The table below lists the Poisson's ratio, Debye temperature and bulk modulus of 14 crystals that contain germanium, calculated with MACE-MPA-0 in MACE 0.3.16.

| crystal | structure | Poisson's ratio | elastic Debye temperature (K) | bulk modulus (GPa) |
|---|---|---|---|---|
| Mg2SiGeAs4 | I-4 | 0.34 | 278 | 60.81 |
| Ge2SnPb | P-4m2 | 0.32 | 162 | 36.43 |
| Hf4NiPt3Ge4 | R3m | 0.34 | 272 | 163.29 |
| GeSnS2 | P4/mmm | 0.33 | 279 | 66.66 |
| NdMn6Si3Ge3 | P3m1 | 0.22 | 467 | 119.59 |
| Ge2SnPb | Pmm2 | 0.39 | 128 | 37.47 |
| TiWSi2Ge2 | P4mm | 0.21 | 468 | 139.63 |
| NbWSi3Ge | Amm2 | 0.22 | 570 | 217.50 |
| Ni3Pt5Si8Ge8 | I4/mmm | 0.40 | 254 | 135.16 |
| LiInGe | half-Heusler | 0.28 | 249 | 43.17 |
| HfGe2SnO8 | C222 | 0.33 | 448 | 154.44 |
| NiIrSiGe | Pmc2_1 | 0.32 | 355 | 169.42 |
| ZrHfCo4Si2Ge2 | Amm2 | 0.30 | 427 | 171.53 |
| Ge3PbO8 | C2/m | 0.26 | 549 | 169.17 |

Crystals with a higher Debye temperature mostly have a higher bulk modulus as well. Compare NdMn6Si3Ge3 and Hf4NiPt3Ge4: the Debye temperature is higher for NdMn6Si3Ge3 (467 K, against 272 K), but the bulk modulus is lower (119.59 GPa, against 163.29 GPa). On average, the bulk modulus is 73.75 GPa for the 4 crystals that contain tin and 138.93 GPa for the remaining ones.